**Screening of sheets that contain tin by minimum direct gap and ionisation energy**

This table brings together the minimum direct gap and ionisation energy of 14 sheets that contain tin. The numbers come from calculations with LDA in GPAW 26.7.0. Structural relaxation was done in a separate step with r2SCAN+rVV10, ahead of these calculations.

```
crystal             form  minimum direct gap (eV)  ionisation energy (eV)
SnTe            3 layers                     0.63                   4.361
Sn2TeSe         2 layers                     0.86                   4.551
SnSe            2 layers                     1.10                   4.694
GeSnSb4Te8      2 layers                     0.44                   4.703
Sn2SeS      single layer                     1.40                   4.793
GeSnBi4Te8  single layer                     1.04                   4.960
GeSnSeS         2 layers                     1.12                   5.053
SnBiSbTe4       2 layers                     0.42                   5.070
SnO         single layer                     2.84                   5.661
PtSnSe4         2 layers                     1.12                   5.687
HfSnO3      single layer                     3.76                   5.733
MgSnP2S6    single layer                     2.34                   5.843
SnPS3           3 layers                     1.60                   5.909
SnPHO3          2 layers                     3.89                   6.015
```

There is a general tendency for a larger minimum direct gap to come with a higher ionisation energy, with some exceptions. Not every crystal fits, though. SnBiSbTe4 has an ionisation energy of 5.070 eV against 4.694 eV for SnSe, but its minimum direct gap, at 0.42 eV, is smaller than the 1.10 eV of SnSe. The minimum direct gap spans from 0.42 eV for SnBiSbTe4 up to 3.89 eV for SnPHO3.